This brief covers 15 crystals that contain hafnium. Their band gap, formation energy, volume per atom and refractive index, as listed in the table, were calculated with PBE in VASP.

| crystal | structure | band gap (eV) | formation energy (eV/atom) | volume per atom (Å³) | long-wavelength refractive index |
|---|---|---|---|---|---|
| Hf2SN2 | P-3m1 | 0.89 | -1.7588 | 14.33 | 2.94 |
| ZrHfTiGeO8 | Pmmm | 1.49 | -2.8500 | 11.58 | 2.37 |
| Hf2TiGeO8 | Pmmm | 1.68 | -2.8878 | 11.48 | 2.34 |
| ZrHfTiO6 | P3m1 | 1.86 | -3.1968 | 10.51 | 2.62 |
| Ba3HfTi2O9 | P-3m1 | 2.13 | -3.2136 | 13.56 | 2.42 |
| HfSiGeSnO8 | P2 | 2.34 | -2.2290 | 10.52 | 2.13 |
| NaHf2BiO6 | P4mm | 2.76 | -2.6509 | 14.26 | 2.19 |
| ZrHf2TiO8 | C222 | 2.95 | -3.4018 | 13.65 | 2.18 |
| HfSiO4 | I4_1md | 3.24 | -2.9230 | 10.41 | 2.08 |
| Hf2N2O | Cmc2_1 | 3.32 | -2.0751 | 20.32 | 2.06 |
| HfZnO3 | R3c | 3.40 | -2.6458 | 11.86 | 2.17 |
| HfSi3O8 | C2/m | 3.42 | -2.7227 | 9.12 | 1.99 |
| CsRbHfCl6 | F-43m | 4.21 | -2.0469 | 32.88 | 1.65 |
| ZrHf3O8 | I-42m | 4.43 | -3.4908 | 11.31 | 2.27 |
| ZrHfSi2O8 | I-4m2 | 4.69 | -3.1755 | 11.07 | 2.01 |

The highest refractive index in the table belongs to Hf2SN2 (2.94). The lowest belongs to CsRbHfCl6 (1.65). The table shows refractive index and band gap moving in opposite directions: where the refractive index is higher, the band gap is mostly smaller. The tendency does not hold for ZrHf3O8 and HfSiO4. Although ZrHf3O8 has a higher refractive index (2.27, against 2.08 for HfSiO4), its band gap of 4.43 eV is larger than the 3.24 eV of HfSiO4. With PBE, volumes are generally overestimated by a small margin. The calculated densities are correspondingly a little too low.